For this entry we calculated the electron affinity, ionisation energy and surface energy of 8 films that contain phosphorus, using PBEsol as implemented in VASP.

| crystal | crystal structure | film | electron affinity (eV) | ionisation energy (eV) | surface energy (J/m²) |
|---|---|---|---|---|---|
| Ga5P4N(100) | Imm2 | 7.4 Å | 4.1 | 5.5 | 0.802 |
| AlInAsP(010) | Cc | 12.2 Å | 4.2 | 5.3 | 0.735 |
| In2AsP(11-20) | P3m1 | 8.4 Å | 4.0 | 5.2 | 0.520 |
| In3AsP2(11-20) | P3m1 | 8.4 Å | 4.0 | 5.1 | 0.608 |
| Cd2PI(11-20) | P3m1 | 10.9 Å | 4.0 | 5.0 | 0.256 |
| ScInPN(11-20) | R3m | 7.5 Å | 3.7 | 5.0 | 0.653 |
| RbTiPBr2(11-20) | P-6m2 | 8.4 Å | 4.2 | 4.3 | -0.092 |
| Ba2TlPCl2(11-20) | P-6m2 | 4.4 Å | 2.4 | 2.9 | 0.351 |

No crystal in the table has a surface energy above that of Ga5P4N(100) (0.802 J/m²) or below that of RbTiPBr2(11-20) (-0.092 J/m²). If you sort by surface energy, you will see the ionisation energy climb along with it for most of the crystals, though not for every one. An exception to watch for is ScInPN(11-20). Its surface energy of 0.653 J/m² is above the 0.520 J/m² of In2AsP(11-20), and still its ionisation energy (5.0 eV) is lower than that of In2AsP(11-20) (5.2 eV). If we take only the 4 crystals that contain indium, the surface energy averages 0.629 J/m². Over the remaining crystals it averages 0.329 J/m².